Table of Fermi velocity and Drude plasma energy for crystals of two elements

This table gives calculated values of the Fermi velocity and Drude plasma energy for 7 crystals of two elements. The calculations were carried out with PBEsol in GPAW.

```json
[
  {"crystal": "Hf2Au", "structure": "I4/mmm", "mean Fermi velocity (×10⁵ m/s)": 4.928, "Drude plasma energy (eV)": 3.719},
  {"crystal": "Al2Au", "structure": "antifluorite", "mean Fermi velocity (×10⁵ m/s)": 11.011, "Drude plasma energy (eV)": 7.603},
  {"crystal": "Au3Pt", "structure": "Cu3Au type", "mean Fermi velocity (×10⁵ m/s)": 6.707, "Drude plasma energy (eV)": 6.815},
  {"crystal": "Ag3Sn", "structure": "P-3m1", "mean Fermi velocity (×10⁵ m/s)": 11.091, "Drude plasma energy (eV)": 8.247},
  {"crystal": "YTl", "structure": "CsCl type", "mean Fermi velocity (×10⁵ m/s)": 3.644, "Drude plasma energy (eV)": 3.954},
  {"crystal": "AuSn", "structure": "P2_1/m", "mean Fermi velocity (×10⁵ m/s)": 9.812, "Drude plasma energy (eV)": 8.245},
  {"crystal": "BePd", "structure": "CsCl type", "mean Fermi velocity (×10⁵ m/s)": 5.680, "Drude plasma energy (eV)": 7.080}
]
```

In this set, Ag3Sn stands at the top in Fermi velocity, with 11.091 ×10⁵ m/s, and YTl at the bottom, with 3.644 ×10⁵ m/s. In general, the Fermi velocity is higher where the Drude plasma energy is higher, with some exceptions. The comparison of YTl with Hf2Au runs against this pattern. Although YTl has a higher Drude plasma energy (3.954 eV versus 3.719 eV), its Fermi velocity of 3.644 ×10⁵ m/s is lower than that of Hf2Au (4.928 ×10⁵ m/s).